Minimum optical phonon frequency, band gap, density and formation energy for a set of crystals that contain zirconium

The table lists 17 crystals that contain zirconium with their minimum optical phonon frequency, band gap, density and formation energy. We calculate all values with PBE in the unnamed code.

| crystal | structure | min. optical phonon at Γ (cm⁻¹) | band gap (eV) | density (g/cm³) | formation energy (eV/atom) |
|---|---|---|---|---|---|
| ZrO2 | P2_1/c | 100.5 | 3.647 | 5.7 | -3.42 |
| Ca2ZrTiO6 | I4/m | -141.2 | 2.884 | 4.2 | -3.17 |
| ZrRuPb2O6 | P4/mmm | -107.7 | 0.000 | 8.5 | -1.65 |
| Zr2HfNb2N5 | R3m | 92.8 | 0.000 | 8.9 | -1.42 |
| Ba2ZrNbO6 | Fm-3m | 101.6 | 0.000 | 6.3 | -3.05 |
| BaZrTe3 | P6_3/mmc | -37.8 | 0.000 | 5.8 | -1.18 |
| Zr4AlN3 | P6_3/mmc | 50.0 | 0.000 | 6.3 | -1.43 |
| Zr3HfO8 | C2/m | 88.4 | 3.602 | 6.2 | -3.39 |
| ZrHfO4 | I4_1md | 72.0 | 3.748 | 7.1 | -3.41 |
| Zr3NbO8 | Pmm2 | -57.0 | 0.000 | 6.0 | -3.10 |
| ZrCdSeC | P3m1 | 72.4 | 0.933 | 5.2 | 0.03 |
| PbZrO3 | cubic perovskite | -124.8 | 2.334 | 7.8 | -2.42 |
| ZrSi2 | I4/mmm | 165.4 | 0.000 | 4.9 | -0.39 |
| CsLaZr2O6 | Amm2 | -33.1 | 3.112 | 6.1 | -3.12 |
| ZrSnPb2O6 | Fm-3m | -160.3 | 2.474 | 8.4 | -1.90 |
| Ba2SrZr3O9 | Cmmm | -53.0 | 3.217 | 5.8 | -3.27 |
| ZrSnPb2O6 | I4mm | -77.7 | 2.381 | 8.2 | -1.92 |

ZrSnPb2O6 (Fm-3m) shows the lowest minimum optical phonon frequency, -160.3 cm⁻¹. ZrSi2 shows the highest, 165.4 cm⁻¹. Compare the density with the minimum optical phonon frequency. No clear trend links them in this set. The mean minimum optical phonon frequency is -117.6 cm⁻¹ for the 4 crystals that contain lead and 32.4 cm⁻¹ for all others. A similar density does not mean a similar minimum optical phonon frequency. ZrO2 has 5.7 g/cm³ and Ba2SrZr3O9 has 5.8 g/cm³, but the minimum optical phonon frequency is 100.5 cm⁻¹ for ZrO2 and -53.0 cm⁻¹ for Ba2SrZr3O9.

Read each negative number in this phonon table as an imaginary frequency. The structure with such a frequency is unstable in its present form.